Calculated Young's modulus, maximum zone-centre phonon frequency without LO shift and mean nearest-neighbour distance of crystals of space group Cm that contain carbon

We calculate the Young's modulus, maximum zone-centre phonon frequency without LO shift and mean nearest-neighbour distance of 9 crystals of space group Cm that contain carbon with PET-OMat-S, using UPET 0.3.1, and collect the results in the table below.

```
crystal     Young's modulus (GPa)  max. phonon at Γ, no LO shift (cm⁻¹)  mean nearest-neighbour distance (Å)
Sc3CoBC3                    250.7                                  1083                                 1.88
GeSn6C5                     157.2                                   585                                 2.24
SiSnC8                      487.8                                  1119                                 1.65
HfNb5C5                     360.6                                   684                                 2.16
Nb3Si3C5                    316.4                                   857                                 1.94
SiC11                       796.0                                  1258                                 1.57
HfTaSi8C10                  286.7                                   828                                 1.92
Si3Pb2C5                    272.3                                   806                                 1.97
Ge7C                        116.6                                   594                                 2.25
```

The mean nearest-neighbour distance ranges from 1.57 Å for SiC11 to 2.25 Å for Ge7C. Crystals with a higher maximum zone-centre phonon frequency without LO shift mostly have a smaller mean nearest-neighbour distance. Compare Nb3Si3C5 with HfTaSi8C10: Nb3Si3C5 has the higher maximum zone-centre phonon frequency without LO shift, 857 cm⁻¹ against 828 cm⁻¹, while its mean nearest-neighbour distance of 1.94 Å is larger than the 1.92 Å of HfTaSi8C10.